### Density of states near the Fermi level, maximum shift of a host atom and outward shift of the neighbours across point defects in crystals that contain cadmium

The table below lists the density of states near the Fermi level, maximum shift of a host atom and outward shift of the neighbours of 10 point defects in crystals that contain cadmium, all calculated with PBE in VASP.

| crystal | crystal structure | defect | DOS within 0.4 eV of the Fermi level (states/eV per atom) | max. shift of a host atom (Å) | mean outward shift of neighbours (Å) |
|---|---|---|---|---|---|
| Mg6CdFeO8 | P4/mmm | O vacancy (next to 1 Cd, 1 Fe and 4 Mg), cell of 31 atoms | 0.2 | 0.709 | −0.08 |
| Mg2CdPI2Cl | P4/mmm | P-on-I antisite, cell of 28 atoms | 0.3 | 0.315 | −0.30 |
| CdSnTe2 | Cmmm | Sn-on-Te antisite (site 4 of 4), cell of 24 atoms | 0.3 | 0.333 | −0.07 |
| NaCd3 | Fm-3m | Cd vacancy (next to 8 Cd), cell of 31 atoms | 0.3 | 0.175 | −0.18 |
| CdPt2Sn | P-6m2 | Sn-on-Cd antisite, cell of 32 atoms | 0.4 | 0.070 | −0.06 |
| CdPd5Se | P4/mmm | Pd vacancy (12-fold site), cell of 27 atoms | 0.4 | 0.073 | −0.02 |
| MgCd | P3m1 | Cd vacancy (site 1 of 3), cell of 23 atoms | 0.4 | 0.083 | −0.03 |
| Hf2CdAg | P4mm | Ag-on-Hf antisite (next to 4 Ag and 8 Hf), −1.5% biaxial strain in the (001) plane, cell of 32 atoms | 0.5 | 0.053 | −0.02 |
| CdSnTe3 | R3m | Cd-on-Te antisite (next to 3 Cd and 3 Sn), cell of 35 atoms | 0.6 | 0.269 | 0.07 |
| Ti4AlCdC2 | P-6m2 | Al vacancy, cell of 31 atoms | 0.7 | 0.032 | 0.01 |

There is a general tendency for the density of states near the Fermi level to be higher when the outward shift of the neighbours is larger, but it is a tendency, not a strict rule. Compare the O vacancy in Mg6CdFeO8 with the P-on-I antisite in Mg2CdPI2Cl. Although the O vacancy in Mg6CdFeO8 has the larger outward shift of the neighbours, −0.08 Å against −0.30 Å, its density of states near the Fermi level of 0.2 states/eV per atom is lower than that of the P-on-I antisite in Mg2CdPI2Cl, 0.3 states/eV per atom.